Calculated mean nearest-neighbour distance, density of states near the Fermi level and work function for films with (110) faces

For 16 films with (110) faces, the mean nearest-neighbour distance, density of states near the Fermi level and work function were calculated with r2SCAN, using VASP 6.6.1. The results are given in the following table.

```
crystal	crystal structure	film	mean nearest-neighbour distance (Å)	DOS within 0.2 eV of the Fermi level (states/eV per atom)	work function (eV)
LaC2(110)	I4/mmm	11.0 Å	1.741	0.36	2.2
Nb2VCN2(110)	I4/mmm	8.6 Å	2.089	0.49	3.3
ZrTi2CN2(110)	I4/mmm	6.6 Å	2.097	0.27	2.9
NiIrSiGe(110)	Pmm2	4.5 Å	2.380	0.58	5.0
ZnNi(110)	P4/mmm	9.4 Å	2.455	0.45	4.5
MgGaNi2(110)	Heusler	8.3 Å	2.483	0.48	4.3
LiPd2Ge(110)	Heusler	4.2 Å	2.600	0.41	4.0
AlPt(110)	CsCl type	6.5 Å	2.601	0.40	4.9
TaNbRu2(110)	P4/mmm	4.3 Å	2.617	0.91	4.4
WMo(110)	CsCl type	13.3 Å	2.686	0.58	4.7
TiAu4(110)	I4/m	4.6 Å	2.724	0.78	4.7
NbRh(110)	P4/mmm	6.0 Å	2.729	1.00	4.4
Ta(110)	bcc	13.9 Å	2.806	1.22	4.8
SrHf5(110)	P2/m	8.3 Å	2.966	1.24	3.0
Th(110)	fcc	8.8 Å	3.428	1.40	2.9
Ra(110)	bcc	7.2 Å	4.440	1.20	2.3
```

The data show that a larger mean nearest-neighbour distance is usually found alongside a higher density of states near the Fermi level. One departure from this concerns Nb2VCN2(110) and AlPt(110). Although the density of states near the Fermi level of Nb2VCN2(110) is higher, at 0.49 states/eV per atom against 0.40 states/eV per atom, its mean nearest-neighbour distance is smaller, at 2.089 Å against 2.601 Å. Of the crystals listed, 3 contain carbon. Their mean density of states near the Fermi level is 0.37 states/eV per atom, while that of the others is 0.82 states/eV per atom.